### Crystals that contain nickel: calculated volume per atom and formation energy

The table below lists the volume per atom and formation energy of 9 crystals that contain nickel. All values were calculated with PBE+U in VASP. Calculations of this kind do not tell us whether all of these crystals can actually be made. Some of them exist only on paper.

```
crystal             volume per atom (Å³)  formation energy (eV/atom)
La3NiPbO8 (Cmcm)                   15.57                       -2.67
KHf2NiF11 (C2/m)                   15.30                       -3.68
BaNiCuF7 (C2)                      13.34                       -2.68
Sm3CrNiO8 (P-1)                    13.07                       -2.80
LiNiHgF6 (P-31c)                   12.81                       -2.15
Sr2Mg2NiF10 (C2/m)                 12.77                       -3.66
Cr2NiCu3O6 (C2/m)                  11.45                       -1.53
V3NiCu2O8 (C2/m)                   10.89                       -1.87
MnCo2Ni3O8 (R-3m)                  10.28                       -1.39
```

The volume per atom ranges from 10.28 Å³ for MnCo2Ni3O8 to 15.57 Å³ for La3NiPbO8. When we compare formation energy and volume per atom, we find that they tend to move in opposite directions: a higher formation energy mostly goes with a smaller volume per atom. Not every crystal fits this picture. For La3NiPbO8 the formation energy is -2.67 eV/atom, which is higher than the -3.66 eV/atom of Sr2Mg2NiF10, but for Sr2Mg2NiF10 the volume per atom is 12.77 Å³, and that of La3NiPbO8, 15.57 Å³, is larger.